### Calculated degree of spin polarisation near the Fermi level, Poisson's ratio and maximum atomic spin moment of crystals that contain ruthenium

We begin with a table of 7 crystals that contain ruthenium and their degree of spin polarisation near the Fermi level, Poisson's ratio and maximum atomic spin moment. The values come from calculations with PBE, carried out in VASP 6.6.1.

| crystal | degree of spin polarisation (%) | Poisson's ratio | max. spin moment of an atom (μB) |
|---|---|---|---|
| Zn2RhRu (Heusler) | 47 | 0.34 | 0.61 |
| TaRuC2 (P4/mmm) | 18 | 0.34 | 0.40 |
| Ba2NbRuO6 (Fm-3m) | 85 | 0.28 | 0.76 |
| CoRu2Sn (Heusler) | 33 | 0.35 | 1.94 |
| Co3Ru (Cu3Au type) | 6 | 0.26 | 1.03 |
| FeRu2Sn (Heusler) | 58 | 0.31 | 3.11 |
| FeRu2Bi (Heusler) | 55 | 0.34 | 3.15 |

Of all the crystals listed, CoRu2Sn has the highest Poisson's ratio, at 0.35. The lowest Poisson's ratio belongs to Co3Ru, at 0.26. The Poisson's ratio and the degree of spin polarisation near the Fermi level seem to vary independently of each other in this table.